Calculation of density, mean nearest-neighbour distance and minimum direct gap for crystals that contain lanthanum

Calculations were carried out with Quantum ESPRESSO at the WC level for 10 crystals that contain lanthanum. The density, mean nearest-neighbour distance and minimum direct gap obtained are listed below. The column for the mean atomic mass is given by the formula and does not depend on the calculations.

| crystal | structure | density (g/cm³) | mean nearest-neighbour distance (Å) | minimum direct gap (eV) | mean atomic mass (u) |
|---|---|---|---|---|---|
| LaScF6 | P-3m1 | 4.21 | 2.20 | 5.4 | 37.23 |
| RbLaTi2O6 | P4/mmm | 5.75 | 2.11 | 2.0 | 41.61 |
| LaAlO3 | R-3c | 6.53 | 2.02 | 4.0 | 42.78 |
| NaLaZr2O6 | P4/mmm | 5.30 | 2.21 | 3.3 | 44.03 |
| K2LaAgCl6 | Fm-3m | 2.85 | 2.89 | 3.8 | 53.77 |
| NaLaHf2O6 | P4/mmm | 7.52 | 2.20 | 3.8 | 61.49 |
| Rb2LaAgCl6 | Fm-3m | 3.32 | 2.90 | 3.8 | 63.04 |
| La2O3 | P6/mmm | 4.81 | 2.44 | 2.0 | 65.16 |
| Cs2LaAgCl6 | Fm-3m | 3.78 | 2.92 | 3.8 | 72.53 |
| La2I3Br3 | P-6 | 5.51 | 3.17 | 2.7 | 112.28 |

The mean nearest-neighbour distance ranges from 2.02 Å for LaAlO3 to 3.17 Å for La2I3Br3. A higher mean atomic mass is, in most cases, accompanied by a larger mean nearest-neighbour distance. A departure from this tendency is seen for LaAlO3 and LaScF6. Although the mean atomic mass of LaAlO3 (42.78 u) is higher than that of LaScF6 (37.23 u), its mean nearest-neighbour distance is smaller, at 2.02 Å against 2.20 Å. A continuous increase of the mean nearest-neighbour distance is found in the series K2LaAgCl6 2.89 Å, Rb2LaAgCl6 2.90 Å, Cs2LaAgCl6 2.92 Å, where one element is successively replaced by the one below it in the same group.